For 10 crystals of the Cu3Au type, VASP 6.6.1 calculations at the LDA level give the lattice parameter a and density of states near the Fermi level shown below.

```
crystal	a (Å)	DOS within 0.2 eV of the Fermi level (states/eV per atom)
InAg3	4.09	0.28
LuAl3	4.11	0.30
MgAu3	4.04	0.32
Li3Sb	4.09	0.45
ScIn3	4.40	0.48
NbRh3	3.83	0.55
VRh3	3.73	0.59
HgBi3	4.82	0.63
Nb3Ge	4.03	0.87
La3Al	4.83	1.24
```

The lattice parameter a is largest for La3Al, at 4.83 Å, and smallest for VRh3, at 3.73 Å. In this table, lattice parameter a and density of states near the Fermi level show no clear relation. HgBi3 and La3Al have nearly the same lattice parameter a (4.82 Å and 4.83 Å) but clearly different densities of states near the Fermi level (0.63 states/eV per atom and 1.24 states/eV per atom).